Mean nearest-neighbour distance, density of states near the Fermi level and lattice parameter c of crystals with the hcp structure

Consider the 10 crystals with the hcp structure in the table below, whose mean nearest-neighbour distance, density of states near the Fermi level and lattice parameter c have been obtained from MS2 calculations run in GPAW 26.7.0.

| crystal | mean nearest-neighbour distance (Å) | DOS within 0.2 eV of the Fermi level (states/eV per atom) | c (Å) |
|---|---|---|---|
| Fe | 2.3854 | 1.16 | 3.8527 |
| Cu | 2.5194 | 0.32 | 4.1276 |
| Ru | 2.6333 | 0.78 | 4.2491 |
| Pt | 2.7158 | 1.66 | 4.7048 |
| Nb | 2.8517 | 1.35 | 5.1916 |
| Ag | 2.8593 | 0.28 | 4.7353 |
| Ti | 2.8685 | 0.90 | 4.6347 |
| Cd | 2.9362 | 0.21 | 5.6021 |
| Hf | 3.0934 | 0.73 | 4.9908 |
| Zr | 3.1763 | 0.95 | 5.1463 |

The mean nearest-neighbour distance does not follow the density of states near the Fermi level in any obvious way here. Of all the crystals in the table, Pt has the highest density of states near the Fermi level, 1.66 states/eV per atom, and Cd the lowest, 0.21 states/eV per atom.